### Point defects in crystals that contain selenium: distance to the site's neighbours and maximum gap near the Fermi level

The values of distance to the site's neighbours and maximum gap near the Fermi level in the table come from r2SCAN+rVV10 calculations in the unnamed plane-wave code on 16 point defects in crystals that contain selenium.

| crystal | crystal structure | defect | mean distance to neighbours (Å) | max. gap near the Fermi level (eV) |
|---|---|---|---|---|
| PbSe | rock salt | 3.7% Na | 3.047 | 0.66 |
| Zn3Al2Se6 | R3 | I-doped, cell of 44 atoms | 2.914 | 2.43 |
| Ge2SnPbSe4 | Pm | 12.5% Cl, +2.25% biaxial strain in the (001) plane | 2.914 | 0.73 |
| Pb7Se2S5 | P-1 | Bi-doped, cell of 28 atoms | 2.898 | 0.46 |
| Pb3TeSeS | P3m1 | Ga-doped, cell of 24 atoms | 2.874 | 0.26 |
| Zn2SeS | P3m1 | 25% I, +1% biaxial strain in the (0001) plane | 2.814 | 1.93 |
| CdSe | wurtzite | Ge-doped, cell of 36 atoms | 2.694 | 0.69 |
| WMo3Te7Se | P3m1 | Cr-doped, cell of 48 atoms | 2.641 | 0.64 |
| BeCd3Se2S2 | Cmm2 | In-doped, cell of 32 atoms | 2.621 | 1.43 |
| Ge4SnTe4Se | R3m | As-doped, cell of 30 atoms | 2.581 | 0.43 |
| MoSe2 | P6_3/mmc | Pt-doped, cell of 24 atoms | 2.551 | 0.24 |
| WMoSe2S2 | P-6m2 | As-doped, cell of 24 atoms | 2.533 | 0.68 |
| GaSe | P-6m2 | Au-doped, cell of 32 atoms | 2.492 | 0.70 |
| ScZrAgSe4 | Imma | N-doped, cell of 56 atoms | 2.130 | 0.53 |
| Bi2SeO2 | I4/mmm | Co-doped, cell of 25 atoms | 1.838 | 0.70 |
| Ag2HgSiSe2S2 | C2 | O-doped, cell of 32 atoms | 1.594 | 0.77 |

The maximum gap near the Fermi level does not follow the distance to the site's neighbours in any clear way here. At 2.43 eV, the maximum gap near the Fermi level of I-doped Zn3Al2Se6 exceeds that of every other crystal here, and at 0.24 eV, the maximum gap near the Fermi level of Pt-doped MoSe2 falls below all the rest.